# Calculated band gaps of crystals of space group Cm

For 8 crystals of space group Cm, the table gives the band gaps as calculated with PBE in ABINIT. The mean atomic mass requires no calculation beyond the formula.

| crystal | mean atomic mass (u) | band gap (eV) |
|---|---|---|
| Al3InN4 | 31.47 | 2.16 |
| YAl3In4N8 | 46.32 | 0.93 |
| Ga4AsP3 | 55.84 | 1.14 |
| Al2AsP | 39.96 | 1.47 |
| OsWP4 | 82.99 | 0.00 |
| AlGa2InSb4 | 96.04 | 0.00 |
| Al2Ga2Sb3As | 79.20 | 0.23 |
| ScGaIn2N4 | 50.04 | 0.87 |

Crystals with a larger band gap mostly have a lower mean atomic mass. An exception: Ga4AsP3, with a larger band gap than YAl3In4N8 (1.14 eV against 0.93 eV), has a mean atomic mass of 55.84 u, which is higher than the 46.32 u of YAl3In4N8. For the 3 crystals that contain nitrogen, the band gap averages 1.32 eV, compared with 0.57 eV for all others.